The following table gives calculated values of mean nearest-neighbour distance, density and formation energy for 11 crystals of space group R3m. The calculations were carried out in VASP at the PBEsol level.

```
crystal     mean nearest-neighbour distance (Å)  density (g/cm³)  formation energy (eV/atom)
Zr2TaNb2N5                                2.206            9.367                     -1.5003
Hf4TiCN4                                  2.220           12.382                     -1.7835
TiNbAsC                                   2.291            6.926                     -0.7721
AlGa6As3P4                                2.380            4.438                     -0.3815
Zr2Nb2RuN5                                2.183            8.316                     -1.2073
Ti5W3C4                                   2.093            9.238                     -0.4382
Zr2SiN4                                   1.868            5.438                     -1.3663
Ga4InSb5                                  2.661            5.595                     -0.0961
Ni2CuRu                                   2.475           10.137                      0.1495
Cd2PI                                     2.590            5.147                     -0.2551
Co2NiRuSi8                                2.298            5.289                     -0.5011
```

At the upper end of the mean nearest-neighbour distance values stands Ga4InSb5 with 2.661 Å, and at the lower end stands Zr2SiN4 with 1.868 Å. Crystals with a higher formation energy tend to have a larger mean nearest-neighbour distance as well, although the trend is not strict. Not all crystals follow the trend, as Ti5W3C4 and Hf4TiCN4 show. The formation energy is higher for Ti5W3C4 (-0.4382 eV/atom versus -1.7835 eV/atom), but the mean nearest-neighbour distance of Ti5W3C4, 2.093 Å, is smaller than that of Hf4TiCN4, 2.220 Å.